Computed bulk modulus and mean nearest-neighbour distance across a set of crystals of space group I4mm that contain oxygen

The table below lists the bulk modulus and mean nearest-neighbour distance of 7 crystals of space group I4mm that contain oxygen, all calculated with PBEsol in VASP 6.6.1.

| crystal | bulk modulus (GPa) | mean nearest-neighbour distance (Å) |
|---|---|---|
| HfGeN2O | 149.9 | 1.891 |
| Ti2SnPbO6 | 72.9 | 1.969 |
| AlInO2 | 110.3 | 1.983 |
| CuSnO2 | 91.7 | 2.040 |
| CdSnO2 | 85.1 | 2.167 |
| BaCa3Sb2O | 41.6 | 2.752 |
| BaSr2CaSb2O | 38.2 | 2.798 |

In most cases, a larger mean nearest-neighbour distance goes together with a lower bulk modulus. Compared with Ti2SnPbO6, CuSnO2 has a larger mean nearest-neighbour distance (2.040 Å vs. 1.969 Å) and still a higher bulk modulus (91.7 GPa vs. 72.9 GPa), contrary to the trend. The lowest bulk modulus is found for BaSr2CaSb2O (38.2 GPa), the highest bulk modulus for HfGeN2O (149.9 GPa).